### Net spin moment per atom, work function and density of states near the Fermi level of films that contain platinum from calculation

The following table summarizes the net spin moment per atom, work function and density of states near the Fermi level calculated for 14 films that contain platinum, where every calculation used LDA in SIESTA 5.4.2. The crystal structures used in these calculations had previously been relaxed at the PBE level.

```
crystal         crystal structure                    film  net moment per atom (μB)  work function (eV)  DOS within 0.2 eV of the Fermi level (states/eV per atom)
Ni3Pt(111)             Cu3Au type                   6.3 Å                     0.642               5.316                                                      1.997
Ni5Pt(110)                   Pmmm                   8.4 Å                     0.633               5.462                                                      1.828
NiPt3(111)             Cu3Au type                   9.0 Å                     0.293               5.779                                                      1.818
NiPt(110)                  P4/mmm                   3.8 Å                     0.607               5.432                                                      1.770
Co2Pt3Rh(101)              P4/mmm                  10.6 Å                     0.835               5.029                                                      1.563
FeNiPt2(110)               P4/mmm                   5.8 Å                     1.141               5.291                                                      1.451
FeNiPt(11-20)                P3m1                   4.0 Å                     1.363               4.709                                                      1.235
Fe2Co3Pt(100)                   –  8 Å, Pt at the surface                     1.846               5.057                                                      1.182
Fe2CoPt(010)                 Immm                   6.4 Å                     1.987               5.122                                                      1.117
Fe3Ni2Pt(100)                Cmmm                   3.7 Å                     1.776               4.660                                                      1.052
Fe3Co2Pt(110)              P4/mmm                   7.8 Å                     2.050               4.836                                                      0.920
Ga2Fe3Pt3(111)                  –  8 Å, Pt at the surface                     1.015               5.132                                                      0.778
FeHgPt2(110)               P4/mmm                   6.1 Å                     0.947               4.886                                                      0.734
Al2CoPt(110)               P4/mmm                   8.5 Å                     0.000               4.975                                                      0.512
```

The work function and the density of states near the Fermi level tend to increase together, so that crystals whose work function is larger mostly show a higher density of states near the Fermi level. Not all pairs follow the trend. For Ga2Fe3Pt3(111), the work function is larger than for FeNiPt(11-20) (5.132 eV against 4.709 eV), while the density of states near the Fermi level of Ga2Fe3Pt3(111) (0.778 states/eV per atom) is lower than that of FeNiPt(11-20) (1.235 states/eV per atom).

An additional exception appears for Al2CoPt(110) and Fe3Ni2Pt(100), where the larger work function belongs to Al2CoPt(110) (4.975 eV, as opposed to 4.660 eV) even though the density of states near the Fermi level of Al2CoPt(110) is lower (0.512 states/eV per atom compared with 1.052 states/eV per atom). The highest density of states near the Fermi level in the table is found for Ni3Pt(111), at 1.997 states/eV per atom, and the lowest for Al2CoPt(110), at 0.512 states/eV per atom.